### Table: band gaps for crystals that contain selenium

Calculations with LDA in GPAW with local orbitals were carried out for 6 crystals that contain selenium. The resulting band gaps are summarized in the table. A note on structures. These were relaxed with HSE06+D3 before the calculations here. The mean atomic mass is listed for reference. It was not computed. It is fixed by the formula.

\begin{tabular}{lrrr}
\hline
crystal & structure & mean atomic mass (u) & band gap (eV) \\
\hline
Bi6Te3SeS5 & Cm & 125.06 & 1.068 \\
Ga2Se5 & C2/m & 76.33 & 1.009 \\
Bi6Te3Se2S4 & Cm & 128.19 & 0.995 \\
Bi6Te3Se4S2 & Cm & 134.45 & 0.866 \\
Bi2TeSe2 & R-3m & 140.70 & 0.706 \\
Bi4As2Se3 & P-3m1 & 135.85 & 0.331 \\
\hline
\end{tabular}

Now compare band gap and mean atomic mass. Crystals with a larger band gap mostly have a lower mean atomic mass. This is a tendency, not a strict rule. The trend does not hold for every pair. Compare Bi6Te3SeS5 with Ga2Se5. The band gap of Bi6Te3SeS5 is 1.068 eV, that of Ga2Se5 is 1.009 eV. But the mean atomic mass of Bi6Te3SeS5 is higher, at 125.06 u against 76.33 u. The band gap of Ga2Se5 is 1.009 eV. That of Bi6Te3Se2S4 is 0.995 eV, almost the same. The mean atomic mass values are 76.33 u and 128.19 u. These differ clearly.